I ran rVV10 calculations in the unnamed plane-wave code on 6 sheets that contain tin, and the table below collects their energy above the bulk and layer spacing.

```
crystal        form  energy above the bulk (J/m²)  layer spacing (Å)
PbSnS2     3 layers                           0.6              5.922
SnSe       3 layers                           0.5              5.935
SnTe       3 layers                           0.5              6.385
SnBiSbSe4  2 layers                           0.4             13.202
TiSnSe4    2 layers                           0.4              6.183
NbSnSeS3   2 layers                           0.4              5.885
```

In this table, the energy above the bulk and the layer spacing show no clear relation.